Crystals that contain bromine and their calculated band gap and formation energy

The table gives the band gap and formation energy calculated for 12 crystals that contain bromine. The calculations were performed with VASP at the PBEsol level.

\begin{tabular}{lrr}
\hline
crystal & band gap (eV) & formation energy (eV/atom) \\
\hline
Cu2BrN (P-6m2) & 0.0 & 0.610 \\
Ag5Br2N (R-3m) & 0.0 & 0.307 \\
Sn2SbBr (P-6m2) & 0.0 & -0.284 \\
Pd2Sb2PBr (P2\_1) & 0.0 & -0.346 \\
Zn6P3I2Br (P31m) & 0.4 & -0.349 \\
Na2BrClO6 (Cm) & 3.8 & -0.703 \\
Mg2PBr (P-6m2) & 0.8 & -0.766 \\
NaLiB2Br8 (Amm2) & 4.5 & -0.957 \\
Cs2CuSbBr6 (P4/mmm) & 0.0 & -1.134 \\
ZrZnBr6 (R-3) & 1.8 & -1.268 \\
CsRbPb2Br6 (P4/mmm) & 1.4 & -1.365 \\
Li4IBr3 (Pm-3m) & 4.7 & -1.579 \\
\hline
\end{tabular}

- The highest formation energy in the table is found for Cu2BrN (0.610 eV/atom), and the lowest for Li4IBr3 (-1.579 eV/atom).
- In most cases, the formation energy is lower where the band gap is larger.
- A deviation is observed for Zn6P3I2Br compared with Cs2CuSbBr6. Its band gap is larger (0.4 eV against 0.0 eV), but its formation energy (-0.349 eV/atom) is higher than that of Cs2CuSbBr6 (-1.134 eV/atom).